In the table below, 6 films with (101) faces are listed together with their work function, net spin moment per atom and density of states near the Fermi level, which were calculated with LDA using SIESTA 5.4.2. The geometries were taken from an earlier relaxation with PBE.

```
crystal        crystal structure    film  work function (eV)  net moment per atom (μB)  DOS within 0.2 eV of the Fermi level (states/eV per atom)
FeNi(101)                 P4/mmm   8.2 Å                 5.0                       1.7                                                      0.960
Co2Pt3Rh(101)             P4/mmm  10.6 Å                 5.0                       0.8                                                      1.563
Co2B(101)                 I4/mcm   6.5 Å                 4.7                       0.7                                                      1.315
SrFe2As2(101)             I4/mmm   7.5 Å                 4.0                       0.6                                                      0.911
Ni2Pd(101)                I4/mmm  10.3 Å                 4.8                       0.6                                                      1.916
BaCo2As2(101)             I4/mmm   7.6 Å                 3.6                       0.0                                                      0.578
```

FeNi(101) is found to have the largest net spin moment per atom in the table (1.7 μB), while BaCo2As2(101) has the smallest (0.0 μB). As a rule, the crystals with the larger net spin moment per atom are also those with the larger work function. An exception is found in Co2B(101) and Ni2Pd(101): Co2B(101) has the larger net spin moment per atom of the two (0.7 μB against 0.6 μB), yet its work function is smaller than that of Ni2Pd(101) (4.7 eV against 4.8 eV).